**Volume per atom, transverse speed of sound, density and bulk modulus of crystals of space group I-4, a worked exercise**

Here 12 crystals of space group I-4 are set out with their volume per atom, transverse speed of sound, density and bulk modulus. None of these figures is measured: each was computed with r2SCAN in GPAW 26.7.0.

| crystal | volume per atom (Å³) | transverse speed of sound (km/s) | density (g/cm³) | bulk modulus (GPa) |
|---|---|---|---|---|
| ZnBeGeSnP4 | 19.964 | 3.66 | 4.1 | 82.3 |
| ZnAg2SiS4 | 20.808 | 2.16 | 4.4 | 68.7 |
| Mg2SiGeP4 | 21.499 | 3.70 | 2.6 | 75.1 |
| ZnInCdCuS4 | 21.714 | 2.36 | 4.6 | 71.4 |
| NaSrLiGeS4 | 22.338 | 2.54 | 3.0 | 40.4 |
| InTlAg2S4 | 25.162 | 1.55 | 5.5 | 56.7 |
| AlCdCuHgSe4 | 25.174 | 1.88 | 5.9 | 60.0 |
| NaGa2AgSe4 | 25.816 | 1.62 | 4.7 | 45.4 |
| Cd2SnPbP4 | 26.183 | 2.34 | 5.3 | 61.0 |
| GeSnS4 | 26.356 | 1.87 | 3.4 | 19.6 |
| GaAuHg2Te4 | 32.712 | 1.49 | 7.5 | 46.1 |
| GaAgHg2Te4 | 32.980 | 1.50 | 6.9 | 43.1 |

- The highest bulk modulus in the table belongs to ZnBeGeSnP4, at 82.3 GPa, and the lowest to GeSnS4, at 19.6 GPa.
- The bulk modulus and the volume per atom broadly move in opposite directions: the crystals with a higher bulk modulus are, for the most part, those with a smaller volume per atom.
- Compare Cd2SnPbP4 with NaSrLiGeS4. The bulk modulus of Cd2SnPbP4 is higher (61.0 GPa against 40.4 GPa), while its volume per atom is larger (26.183 Å³ against 22.338 Å³).
- Compare NaGa2AgSe4 and GaAuHg2Te4. Their bulk moduli are nearly equal (45.4 GPa and 46.1 GPa), whereas the volume per atom is 25.816 Å³ for the one and 32.712 Å³ for the other.
- Splitting the table, the mean bulk modulus is 74.1 GPa for the 3 crystals that contain zinc and 49.7 GPa for the remaining ones.